Band gap and effective electron mass of crystals of space group P4mm

I ran optB88-vdW calculations in SIESTA for 6 crystals of space group P4mm. The table gives their band gap and effective electron mass. The geometries come from an earlier relaxation with PBEsol. That is not the method behind the values here. The mean atomic mass is simply taken from the composition.

```
crystal     band gap (eV)  mean atomic mass (u)  electron mass (mₑ)
CaTi3Pb2O9            1.9                  49.5               0.742
ZrTi2Pb3O9            1.7                  63.5               0.836
ZrHf2Pb3O9            2.2                  80.9               0.325
CaSn3Pb2O9            1.0                  63.6               0.233
ZrSn2Pb3O9            1.7                  72.9               0.357
CaZr3Pb2O9            2.6                  58.1               0.464
```

The effective electron mass of ZrTi2Pb3O9 is the largest here, 0.836 mₑ. The effective electron mass of CaSn3Pb2O9 is the smallest, 0.233 mₑ. Crystals with a larger effective electron mass mostly have a lower mean atomic mass. It is a tendency, not a strict rule. ZrTi2Pb3O9 and CaTi3Pb2O9 go against this. ZrTi2Pb3O9 has the larger effective electron mass, 0.836 mₑ against 0.742 mₑ. Yet its mean atomic mass is higher, 63.5 u against 49.5 u.